The table holds calculated volume per atom and density. It covers 14 crystals that contain tin. The calculations used PBE in GPAW.

\begin{tabular}{lrrr}
\hline
crystal & structure & volume per atom (Å³) & density (g/cm³) \\
\hline
Mg2GeSnO6 & R3 & 10.7 & 5.226 \\
Ge4SnC5 & I-4m2 & 13.1 & 5.963 \\
Ba2TiSnO6 & P4mm & 14.0 & 6.377 \\
Sr2SnPbO6 & P4/mmm & 14.7 & 6.744 \\
Cu6SnSb & Pmm2 & 14.9 & 8.688 \\
ZrSn2PbO6 & P4/mmm & 14.9 & 7.048 \\
InAuPd3Sn & P3m1 & 17.6 & 11.780 \\
Ag3Sn & Pmmn & 19.4 & 9.475 \\
Si5Sn & Cmc2\_1 & 24.2 & 2.965 \\
Si2Ge3Sn & Cc & 24.3 & 4.467 \\
HgSnPb4Se6 & P-3m1 & 28.6 & 7.859 \\
Sn2TeSe & P4/mmm & 30.3 & 6.091 \\
CdSn2Te3 & P-3m1 & 31.2 & 6.491 \\
Ge3Sn2Pb3 & P3m1 & 34.0 & 6.582 \\
\hline
\end{tabular}

The largest volume per atom belongs to Ge3Sn2Pb3, at 34.0 Å³. The smallest volume per atom belongs to Mg2GeSnO6, at 10.7 Å³. There is no clear link between the volume per atom and the density in these data.

Density follows from two numbers: the mean atomic mass and the volume per atom. Their ratio, in u per Å³, times 1.6605 gives g/cm³. For the 4 crystals that contain oxygen, the volume per atom averages 13.6 Å³. The remaining crystals average 23.8 Å³.

Volumes from PBE tend to be slightly too large. So the densities are slightly too low.